## A comparison of substitution energy, distance to the site's neighbours and change in volume per atom across iodine-doped crystals

This table collects calculated substitution energy, distance to the site's neighbours and change in volume per atom for 10 iodine-doped crystals. The calculations were carried out in the unnamed plane-wave code with PBE.

| crystal | crystal structure | defect | substitution energy (eV) | mean distance to neighbours (Å) | change in volume (%) |
|---|---|---|---|---|---|
| Cd2TeSe | R3m | I-doped, cell of 28 atoms | 0.67 | 3.13 | 3.5 |
| HgS | P3_221 | I-doped, cell of 24 atoms | 0.78 | 2.88 | 2.9 |
| Sn4TeSe2S5 | Cm | I-doped, cell of 24 atoms | -0.06 | 3.12 | 2.1 |
| Zn4Cd2Te3S3 | Cm | I-doped, cell of 36 atoms | 0.63 | 2.91 | 1.4 |
| Te | P3_221 | I-doped, cell of 27 atoms | 0.21 | 3.33 | 0.8 |
| CdPbTe2 | R-3m | I-doped, cell of 28 atoms | -0.31 | 3.37 | 1.2 |
| NaLaSeO | R3m | I-doped, cell of 52 atoms | 1.40 | 3.34 | 2.9 |
| Cu3SbSe4 | I-42m | I-doped, cell of 32 atoms | 0.30 | 2.81 | 2.0 |
| Al2S3 | Cc | I-doped, cell of 30 atoms | 2.41 | 2.76 | 4.2 |
| Sb4Te4SeS | P1 | I-doped, cell of 30 atoms | 0.05 | 3.29 | 2.5 |

On the whole, crystals with a higher substitution energy also have a larger change in volume per atom, although the pattern is not perfect. One exception concerns I-doped Zn4Cd2Te3S3 and I-doped Sb4Te4SeS. The substitution energy is higher for I-doped Zn4Cd2Te3S3 (0.63 eV) than for I-doped Sb4Te4SeS (0.05 eV), while the change in volume per atom of I-doped Zn4Cd2Te3S3, at 1.4 %, is smaller than that of I-doped Sb4Te4SeS, at 2.5 %. If the table is split into the 6 crystals that contain tellurium and the remainder, the mean change in volume per atom is 1.9 % for the first group and 3.0 % for the second. Looking at the change in volume per atom, the two ends of the range are I-doped Al2S3 at 4.2 % and I-doped Te at 0.8 %. In these results the defects are neutral, and the energies correspond to atoms being exchanged with the pure elements.